### Mean nearest-neighbour distance and ionisation energy across a set of sheets that contain tin

Each row of the table is one of 6 sheets that contain tin, and the columns give the mean nearest-neighbour distance and ionisation energy. These values were obtained by calculation with PBEsol+D3(BJ) in SIESTA 5.4.2.

| crystal | form | mean nearest-neighbour distance (Å) | ionisation energy (eV) |
|---|---|---|---|
| SnSe2 | 4 layers | 2.730 | 5.635 |
| SiGeSn2Se8 | single layer | 2.556 | 5.653 |
| SiGeSn2Se6S2 | single layer | 2.502 | 5.825 |
| SiGeSn2Se4S4 | single layer | 2.456 | 5.956 |
| SiGeSn2Se2S6 | single layer | 2.429 | 6.072 |
| SiGeSn2S8 | single layer | 2.403 | 6.252 |

In this table, ionisation energy and mean nearest-neighbour distance put the crystals in exactly opposite order. The highest ionisation energy belongs to SiGeSn2S8 (6.252 eV), the lowest to SnSe2 (5.635 eV).